Crystals that contain hafnium: volume per atom and density

Below are the volume per atom and density of 12 crystals that contain hafnium. The values come from PBE calculations done in Quantum ESPRESSO, not from measurement. The mean atomic mass is not a result of the calculations. It follows directly from the formula.

| crystal | volume per atom (Å³) | density (g/cm³) | mean atomic mass (u) |
|---|---|---|---|
| HfSnS4 (Imma) | 24.17 | 4.87 | 70.9 |
| Hf2TaVO8 (P2/m) | 12.07 | 8.22 | 59.7 |
| ZrHf3N4 (Cmmm) | 11.83 | 11.97 | 85.3 |
| Hf2Sb (P4/nmm) | 22.16 | 11.96 | 159.6 |
| BaHf2PbO6 (I-42m) | 14.58 | 9.08 | 79.8 |
| Hf3W3BiSb (R3) | 19.36 | 15.20 | 177.2 |
| HfCrN2 (P-6) | 11.02 | 9.74 | 64.6 |
| Zr2HfCN2 (Imm2) | 12.30 | 9.02 | 66.8 |
| HfTa2NbCo6Ge2 (P3m1) | 13.38 | 11.71 | 94.3 |
| Zr3HfC4 (I4/mmm) | 12.93 | 8.03 | 62.5 |
| HfN (wurtzite) | 14.84 | 10.77 | 96.2 |
| CaHfAl2O6 (R32) | 10.11 | 6.05 | 36.9 |

In most cases, the crystal with the larger volume per atom also has the higher mean atomic mass. An example that does not fit is HfSnS4, whose volume per atom (24.17 Å³) is larger than that of HfTa2NbCo6Ge2 (13.38 Å³), although its mean atomic mass (70.9 u) is lower than that of HfTa2NbCo6Ge2 (94.3 u). Zr3HfC4 and ZrHf3N4 are another exception. Zr3HfC4 has the larger volume per atom (12.93 Å³ against 11.83 Å³), yet its mean atomic mass is lower than that of ZrHf3N4 (62.5 u against 85.3 u). The largest volume per atom belongs to HfSnS4, at 24.17 Å³. The smallest belongs to CaHfAl2O6, at 10.11 Å³.